# Crystals of space group F-43m: Fermi velocity and density of states near the Fermi level

Values of Fermi velocity and density of states near the Fermi level for 7 crystals of space group F-43m are given below. They were computed with GPAW 26.7.0 using PBEsol. Structure relaxation was carried out with PBE prior to the calculations reported here. Mean atomic masses are obtained from the formulas and are independent of the calculations.

\begin{tabular}{lrrr}
\hline
crystal & mean atomic mass (u) & mean Fermi velocity (×10⁵ m/s) & DOS within 0.2 eV of the Fermi level (states/eV per atom) \\
\hline
CuAgPtSn & 121.3 & 9.285 & 0.359 \\
CuPdPtSn & 120.9 & 8.446 & 0.416 \\
Li2AlPd & 36.8 & 8.342 & 0.376 \\
NiCu2Sn & 76.1 & 8.266 & 0.395 \\
GaNiCuPd & 74.6 & 5.515 & 0.545 \\
MnGaPtRu & 105.2 & 1.999 & 0.613 \\
Mn2CoSi & 49.2 & 1.345 & 0.765 \\
\hline
\end{tabular}

Crystals with a higher Fermi velocity tend to have a lower density of states near the Fermi level. CuPdPtSn departs from the tendency relative to Li2AlPd: Fermi velocity 8.446 ×10⁵ m/s against 8.342 ×10⁵ m/s, density of states near the Fermi level 0.416 states/eV per atom against 0.376 states/eV per atom. Its density of states near the Fermi level is thus higher although its Fermi velocity is higher.

Fermi velocity: maximum 9.285 ×10⁵ m/s for CuAgPtSn, minimum 1.345 ×10⁵ m/s for Mn2CoSi. For the 3 entries that contain tin, the mean Fermi velocity is 8.666 ×10⁵ m/s. It is 4.300 ×10⁵ m/s for all other entries.